# Values of minimum direct gap and elastic constant C13 for a set of crystals that contain gallium

This table lists the minimum direct gap and elastic constant C13 of 13 crystals that contain gallium. All values were calculated with PBEsol in GPAW.

| crystal | minimum direct gap (eV) | C13 (GPa) |
|---|---|---|
| GaCu2BSe4 (I-4) | 0.892 | 68.2 |
| Ga2AsP (P-4m2) | 0.968 | 57.2 |
| Ga2CdSiAs4 (I-42m) | 0.339 | 52.8 |
| Al2GaSbAs2 (I-4m2) | 0.915 | 48.1 |
| AlGaBAs3 (P3m1) | 0.214 | 43.7 |
| Al2GaSb3 (I-4m2) | 0.731 | 40.0 |
| Ga2CS (R3m) | 1.129 | 40.0 |
| AlGa5As6 (P3m1) | 0.529 | 35.7 |
| ZnAlGaSe4 (I-4) | 1.905 | 33.4 |
| GaAs (wurtzite) | 0.386 | 31.9 |
| CaGa2Se4 (I-4) | 2.143 | 21.2 |
| GaInTl2Se4 (I-42m) | 0.290 | 18.7 |
| NaGaSe2 (I4/mcm) | 1.638 | 11.1 |

For GaCu2BSe4 the elastic constant C13 is 68.2 GPa. No crystal in the table goes above that. For NaGaSe2 it is 11.1 GPa, and none goes below. In this table, knowing the minimum direct gap of a crystal tells you little about its elastic constant C13. The two are not clearly linked.